# Table of change in volume per atom and density of states near the Fermi level for point defects in crystals that contain platinum

For 8 point defects in crystals that contain platinum, the change in volume per atom and density of states near the Fermi level were calculated with HSEsol using the unnamed code, and the results are given below.

```
crystal   crystal structure                      defect  change in volume (%)  DOS within 0.4 eV of the Fermi level (states/eV per atom)
Nb3Pt                 Pm-3n  Ni-doped, cell of 32 atoms                 -0.68                                                        0.8
AlPt3            Cu3Au type  Pb-doped, cell of 32 atoms                  2.02                                                        0.5
ScInPdPt              F-43m  Tl-doped, cell of 32 atoms                  0.32                                                        0.4
In2Pt          antifluorite  Al-doped, cell of 24 atoms                  1.34                                                        0.3
PtSi                   Pnma                    6.25% Zr                  1.31                                                        0.2
Pt2Ge                  P31m  Zn-doped, cell of 54 atoms                 -0.04                                                        0.2
Pt2Si                I4/mmm  Ag-doped, cell of 24 atoms                  0.99                                                        0.2
AlPt                  P2_13                    6.25% Mn                  0.85                                                        0.1
```

Of all entries, Pb-doped AlPt3 has the largest change in volume per atom, at 2.02 %, and Ni-doped Nb3Pt the smallest, at -0.68 %. No clear relation between the change in volume per atom and the density of states near the Fermi level is seen in this table.